### Table of net spin moment per atom and degree of spin polarisation near the Fermi level for crystals that contain ruthenium

Listed are 10 crystals that contain ruthenium with their net spin moment per atom and degree of spin polarisation near the Fermi level, as calculated by PBEsol in VASP. Unlike the other values, the mean atomic mass was not calculated but taken from the formula.

| crystal | net moment per atom (μB) | mean atomic mass (u) | degree of spin polarisation (%) |
|---|---|---|---|
| Al5CoCuIrRu2 (Pm) | 0.0 | 65.2 | 1.44 |
| NaRu3Si2 (P6/mmm) | 0.2 | 63.7 | 2.54 |
| GaRu6Sn (P-6m2) | 0.2 | 99.4 | 2.81 |
| Ru3Sn2 (R-3m) | 0.2 | 108.1 | 4.93 |
| CoAgRu (I4mm) | 0.1 | 89.3 | 5.20 |
| KLaRu2O6 (I-42m) | 0.3 | 47.6 | 14.58 |
| Co3NiRu (R3m) | 1.0 | 67.3 | 38.32 |
| Co8PdRu (P2/m) | 1.3 | 67.9 | 42.27 |
| CoCu4Ru (R-3m) | 0.5 | 69.0 | 66.62 |
| CrAlRu2 (Heusler) | 0.3 | 70.3 | 84.27 |

Crystals with a higher degree of spin polarisation near the Fermi level tend to have a larger net spin moment per atom as well, though not without exceptions. One departure from this is found for CrAlRu2 compared with Co3NiRu. The degree of spin polarisation near the Fermi level is higher for CrAlRu2 (84.27 % against 38.32 %), but the net spin moment per atom is smaller (0.3 μB against 1.0 μB).

Likewise, the tendency is not followed by CoAgRu and NaRu3Si2. A higher degree of spin polarisation near the Fermi level is found for CoAgRu than for NaRu3Si2 (5.20 % and 2.54 %, respectively), while the net spin moment per atom of CoAgRu, at 0.1 μB, is smaller than that of NaRu3Si2, at 0.2 μB. At the ends of the range of the degree of spin polarisation near the Fermi level stand CrAlRu2 (84.27 %) and Al5CoCuIrRu2 (1.44 %).